Computed lattice parameter c and effective electron mass of crystals of space group I-4 that contain tellurium

The values in this table are lattice parameter c and effective electron mass for 10 crystals of space group I-4 that contain tellurium, calculated in GPAW 26.7.0 at the PBE level.

```
crystal	c (Å)	electron mass (mₑ)
Ga2CdTe4	12.001	0.11
Ga2HgTe4	12.012	0.08
ZnGa2Te4	12.011	0.11
AlInCdTe4	12.476	0.14
AlGaCu2Te4	12.134	0.06
HfSnTe4	11.683	0.60
Li2AlGaTe4	11.951	0.54
Ba2WTeO8	12.871	0.98
ScAlCdTe4	12.630	0.44
AlGaAg2Te4	12.283	0.07
```

The largest effective electron mass in the table belongs to Ba2WTeO8 (0.98 mₑ), and the smallest to AlGaCu2Te4 (0.06 mₑ). The lattice parameter c does not say much about the effective electron mass here. The two do not follow any clear pattern. Averaged over the 6 entries that contain gallium, the effective electron mass is 0.16 mₑ, compared with 0.54 mₑ for the remaining ones.